**Results for crystals of space group P4/mmm that contain platinum: minimum optical phonon frequency, elastic constant C11 and elastic constant C33**

For each of 11 crystals of space group P4/mmm that contain platinum, the minimum optical phonon frequency, elastic constant C11 and elastic constant C33 were calculated with PET-OMat-S using UPET 0.3.1 and are given in the table below.

```
crystal,min. optical phonon at Γ (cm⁻¹),C11 (GPa),C33 (GPa)
Fe2CoPt5,69.53,337,248.18
TaNbPt6,75.45,336,333.83
MnFe2Pt3,61.24,308,257.44
Ag2PtIr,52.67,274,190.91
Nb6PdPt,63.78,256,231.09
Al5Ni4Pt,62.15,198,202.30
InPt5Pb,60.33,191,204.04
Al2CoPt,120.76,185,212.20
Ga2PdPt,39.90,153,159.43
LaGa5Pt,61.73,147,133.94
Al6CoAg4Pt,19.34,129,107.99
```

Crystals with a higher minimum optical phonon frequency mostly have a higher elastic constant C33 as well. One exception is Al2CoPt against MnFe2Pt3: Al2CoPt has the higher minimum optical phonon frequency (120.76 cm⁻¹ against 61.24 cm⁻¹), yet its elastic constant C33 is lower (212.20 GPa against 257.44 GPa). Al2CoPt has the highest minimum optical phonon frequency in the table, 120.76 cm⁻¹, and Al6CoAg4Pt the lowest, 19.34 cm⁻¹.